## Results for crystals of four elements: band gap, effective hole mass and effective electron mass

Below are 15 crystals of four elements with their band gap, effective hole mass and effective electron mass, as calculated in GPAW with GLLB-SC. These calculations start from structures that had already been relaxed with rev-vdW-DF2. The mean atomic mass in the table comes straight from the formula, not from the calculations.

| crystal | structure | band gap (eV) | mean atomic mass (u) | hole mass (mₑ) | electron mass (mₑ) |
|---|---|---|---|---|---|
| SiSnSe2F2 | Pmn2_1 | 2.3 | 57.1 | 1.21 | 2.76 |
| CdSnI2Br2 | C2/m | 2.6 | 107.5 | 1.04 | 0.74 |
| SiSnTe2F2 | Pmn2_1 | 1.1 | 73.3 | 0.81 | 0.45 |
| PtSn2SeS5 | P3m1 | 1.1 | 74.6 | 1.53 | 0.40 |
| Ge2BiSb3S8 | Cm | 0.4 | 69.7 | 0.79 | 0.36 |
| Ge8Te3SeS4 | Cm | 0.8 | 73.2 | 0.24 | 0.35 |
| Ge3PbSe2S2 | Imm2 | 0.7 | 80.9 | 0.13 | 0.34 |
| YGe2SbTe5 | P3m1 | 0.9 | 110.4 | 0.17 | 0.29 |
| Ge8Te4Se3S | Pm | 0.7 | 85.0 | 0.27 | 0.25 |
| Ge8Te2Se5S | Pm | 1.1 | 78.9 | 0.46 | 0.24 |
| Sn2Pb2Se3S | Pm | 1.4 | 115.1 | 0.40 | 0.22 |
| GeSnBi4Se8 | C2/m | 0.7 | 118.5 | 0.21 | 0.17 |
| PbBi2Sb2Te7 | P3m1 | 0.5 | 146.8 | 0.09 | 0.14 |
| GeBiSbTe4 | P2_1/m | 0.7 | 130.5 | 0.08 | 0.14 |
| Sn2BiSb3Te8 | Pm | 0.4 | 130.9 | 0.07 | 0.12 |

There is a rough trend that the effective hole mass is larger where the effective electron mass is larger. Ge3PbSe2S2 and Sn2Pb2Se3S do not follow this. The effective electron mass of Ge3PbSe2S2 is larger (0.34 mₑ versus 0.22 mₑ), but its effective hole mass of 0.13 mₑ is smaller than the 0.40 mₑ of Sn2Pb2Se3S. SiSnSe2F2 comes out with the largest effective electron mass, at 2.76 mₑ, while Sn2BiSb3Te8 has the smallest effective electron mass, at 0.12 mₑ.